All values in the table are calculated results: the change in volume per atom and maximum atomic spin moment of 17 tantalum-doped crystals, obtained with r2SCAN in the unnamed code.

| crystal | crystal structure | defect | change in volume (%) | max. spin moment of an atom (μB) |
|---|---|---|---|---|
| Rb3Cr2Cl9 | P6_3/mmc | Ta-doped, cell of 28 atoms | 2.05 | 3.0 |
| ZrCoF6 | Fm-3m | Ta-doped, cell of 32 atoms | 0.73 | 2.5 |
| MgMoO4 | C2/m | Ta-doped, cell of 24 atoms | 0.96 | 0.4 |
| MoSnO4 | I4_1md | Ta-doped, cell of 24 atoms | 0.91 | 1.7 |
| ZrSiO4 | I4_1/amd | Ta-doped, cell of 48 atoms | -0.39 | 0.6 |
| ZrHfSiGeO8 | I-4 | Ta-doped, cell of 48 atoms | -0.61 | 0.5 |
| InCuSe2 | I-42d | Ta-doped, cell of 32 atoms | -0.53 | 1.1 |
| InP | wurtzite | Ta-doped, cell of 36 atoms | -0.38 | 1.0 |
| Na2MoO4 | spinel | Ta-doped, cell of 28 atoms | 1.22 | 0.2 |
| Mg3WN4 | Pmn2_1 | Ta-doped, cell of 32 atoms | 0.71 | 0.2 |
| Cu2ZnSnS4 | I-4 | Ta-doped, cell of 32 atoms | -0.67 | 0.5 |
| Zr3HfO8 | Pmm2 | Ta-doped, cell of 24 atoms | -0.32 | 0.4 |
| CaWO4 | I4_1/a | Ta-doped, cell of 24 atoms | -0.27 | 0.2 |
| TiCrN2 | R-3m | Ta-doped, cell of 28 atoms | 1.12 | 2.2 |
| BiFeO3 | R3c | Ta-doped, cell of 40 atoms | -0.51 | 3.9 |
| Hf2SiGeO8 | I-4m2 | Ta-doped, cell of 48 atoms | 1.52 | 0.2 |
| CaTiGeO5 | C2/c | Ta-doped, cell of 32 atoms | 1.43 | 0.4 |

For these crystals, the change in volume per atom does not follow the maximum atomic spin moment in any obvious way.